Listed are 8 hafnium vacancies and their maximum gap near the Fermi level, maximum shift of a host atom and maximum atomic spin moment. The calculations used PBEsol and were carried out in Quantum ESPRESSO 7.5.

```json
[
  {"crystal": "HfSO", "crystal structure": "P2_13", "defect": "Hf vacancy, cell of 23 atoms", "max. gap near the Fermi level (eV)": 3.0, "max. shift of a host atom (Å)": 0.153, "max. spin moment of an atom (μB)": 0.016},
  {"crystal": "ZrHf3O8", "crystal structure": "P-4m2", "defect": "Hf vacancy (site 2 of 2), cell of 47 atoms", "max. gap near the Fermi level (eV)": 3.5, "max. shift of a host atom (Å)": 0.181, "max. spin moment of an atom (μB)": 0.574},
  {"crystal": "Zr3HfO8", "crystal structure": "P-4m2", "defect": "Hf vacancy, cell of 47 atoms", "max. gap near the Fermi level (eV)": 3.4, "max. shift of a host atom (Å)": 0.191, "max. spin moment of an atom (μB)": 0.589},
  {"crystal": "ZrHfO4", "crystal structure": "P-4m2", "defect": "Hf vacancy, cell of 23 atoms", "max. gap near the Fermi level (eV)": 3.0, "max. shift of a host atom (Å)": 0.237, "max. spin moment of an atom (μB)": 0.610},
  {"crystal": "HfO2", "crystal structure": "P4_2/mnm", "defect": "Hf vacancy, cell of 23 atoms", "max. gap near the Fermi level (eV)": 3.7, "max. shift of a host atom (Å)": 0.528, "max. spin moment of an atom (μB)": 0.615},
  {"crystal": "Hf2SiGeO8", "crystal structure": "I-4", "defect": "Hf vacancy (site 1 of 2), cell of 23 atoms", "max. gap near the Fermi level (eV)": 3.8, "max. shift of a host atom (Å)": 0.565, "max. spin moment of an atom (μB)": 0.689},
  {"crystal": "ZrHf2TiO8", "crystal structure": "Pm", "defect": "Hf vacancy (site 1 of 2), cell of 23 atoms", "max. gap near the Fermi level (eV)": 1.6, "max. shift of a host atom (Å)": 0.248, "max. spin moment of an atom (μB)": 0.741},
  {"crystal": "HfTiO4", "crystal structure": "C2/m", "defect": "Hf vacancy, cell of 35 atoms", "max. gap near the Fermi level (eV)": 1.9, "max. shift of a host atom (Å)": 0.516, "max. spin moment of an atom (μB)": 0.928}
]
```

The Hf vacancy in Hf2SiGeO8 has the largest maximum shift of a host atom in the table, 0.565 Å. The smallest maximum shift of a host atom belongs to the Hf vacancy in HfSO, at 0.153 Å. Crystals with a larger maximum atomic spin moment tend to have a larger maximum shift of a host atom as well. The Hf vacancy in ZrHf2TiO8 and the Hf vacancy in HfO2 go against this. Although the Hf vacancy in ZrHf2TiO8 has the larger maximum atomic spin moment of the two (0.741 μB and 0.615 μB), its maximum shift of a host atom of 0.248 Å is smaller than the 0.528 Å of the Hf vacancy in HfO2.